Below are volume per atom, maximum zone-centre phonon frequency without LO shift and minimum optical phonon frequency for 9 crystals that contain fluorine. Every value comes from HSE06+D3(BJ) calculations done in the unnamed code.

| crystal | structure | volume per atom (Å³) | max. phonon at Γ, no LO shift (cm⁻¹) | min. optical phonon at Γ (cm⁻¹) |
|---|---|---|---|---|
| CuH12C4N20F2 | P4nc | 9.058 | 3601.19 | 40.0 |
| H3C8NOF2 | P2_1/c | 10.460 | 3528.26 | 38.0 |
| PH2C8OF3 | P-1 | 12.128 | 3254.24 | 30.5 |
| PH2SeC8F3 | P-1 | 12.771 | 3251.84 | 29.2 |
| HgH4C3NF2 | P-1 | 9.986 | 3246.27 | 39.4 |
| SnAs2H22C16Br6F2 | P-1 | 13.506 | 3236.25 | 23.0 |
| C5F4 | P2_1/c | 12.787 | 1724.37 | 19.1 |
| C4S3F4 | P-1 | 16.480 | 1580.71 | 29.1 |
| La2SeCl2F2 | R-3m | 21.735 | 330.88 | 59.4 |

At the top of the range sits La2SeCl2F2, with a volume per atom of 21.735 Å³. CuH12C4N20F2 is at the bottom with 9.058 Å³. Sorting by maximum zone-centre phonon frequency without LO shift roughly reverses the order by volume per atom, with a higher maximum zone-centre phonon frequency without LO shift usually meaning a smaller volume per atom. An exception is PH2C8OF3 against HgH4C3NF2. Its maximum zone-centre phonon frequency without LO shift is higher (3254.24 cm⁻¹ against 3246.27 cm⁻¹), yet its volume per atom is larger (12.128 Å³ against 9.986 Å³). Among the 6 crystals that contain hydrogen, the mean volume per atom comes to 11.318 Å³, while the others have a mean of 17.001 Å³.